VASP 6.6.1 calculations with PBEsol gave the effective electron mass, volume per atom and minimum direct gap of the 6 crystals of space group I4/mmm that contain oxygen in the table. The mean atomic mass follows directly from each formula and is not an output of the calculations.

```
crystal     mean atomic mass (u)  electron mass (mₑ)  volume per atom (Å³)  minimum direct gap (eV)
Ba3SeO2                    87.16               0.378                27.049                      1.7
Ba3PtO4                    83.88               0.488                17.642                      1.7
Ba3Y2O6                    62.35               1.291                18.420                      2.5
Ba3Y2O5F2                  58.98               0.442                17.710                      3.8
Ba3Sc2O6                   54.35               1.061                16.605                      2.0
CaLi2Ta2O7                 43.99               0.412                11.657                      2.5
```

Crystals with a larger volume per atom tend to have a higher mean atomic mass. An exception: Ba3Y2O6 has a larger volume per atom than Ba3PtO4 (18.420 Å³ against 17.642 Å³), yet its mean atomic mass is lower (62.35 u against 83.88 u).